The table below lists the work function and density of states near the Fermi level of 10 films that contain tungsten, all calculated with PBE in CP2K. Before these calculations, all structures had been relaxed with PBEsol.

| crystal | crystal structure | film | work function (eV) | DOS within 0.2 eV of the Fermi level (states/eV per atom) |
|---|---|---|---|---|
| TiWC2(11-20) | R-3m | 7.6 Å | 4.13 | 0.51 |
| TiTaWC3(11-20) | P3m1 | 9.2 Å | 4.17 | 0.37 |
| W3Mo2(110) | C2/m | 12.6 Å | 4.19 | 0.73 |
| Ga5W2(100) | P4/mbm | 13.6 Å | 4.57 | 0.53 |
| HfWTe8(100) | P422 | 19.4 Å | 4.69 | 0.50 |
| WGe2(100) | I4/mmm | 14.9 Å | 4.73 | 0.47 |
| CoW2B2(100) | Immm | 9.5 Å | 4.75 | 0.47 |
| W3Mo(010) | P2_1/m | 8.9 Å | 4.78 | 0.74 |
| WP2(010) | Cmc2_1 | 5.6 Å | 5.05 | 0.76 |
| WMoSi4(101) | P4/mmm | 11.9 Å | 5.12 | 0.42 |

The density of states near the Fermi level is highest for WP2(010), at 0.76 states/eV per atom, and lowest for TiTaWC3(11-20), at 0.37 states/eV per atom. There is no obvious connection between the density of states near the Fermi level and the work function across these crystals.